The Fermi velocity and density of states near the Fermi level of 9 crystals with the rock-salt structure were obtained from r2SCAN calculations run in Quantum ESPRESSO, and the results are tabulated here. All crystals were taken in structures that had already been relaxed with PBE. No calculation was needed for the mean atomic mass, which followed from the formula.

```
crystal,mean Fermi velocity (×10⁵ m/s),mean atomic mass (u),DOS within 0.2 eV of the Fermi level (states/eV per atom)
HgS,5.1,116.33,0.4
TaC,9.4,96.48,0.3
HfN,10.9,96.25,0.3
MoN,6.0,54.98,0.8
ZrN,10.4,52.62,0.3
NbC,8.5,52.46,0.4
TiS,5.5,39.96,1.0
VC,5.0,31.48,0.5
TiN,7.4,30.94,0.4
```

Crystals with a higher Fermi velocity mostly had a lower density of states near the Fermi level. The tendency did not hold for MoN and HgS. MoN had a Fermi velocity of 6.0 ×10⁵ m/s and a density of states near the Fermi level of 0.8 states/eV per atom, while HgS had 5.1 ×10⁵ m/s and 0.4 states/eV per atom, so the higher Fermi velocity came with the higher density of states near the Fermi level.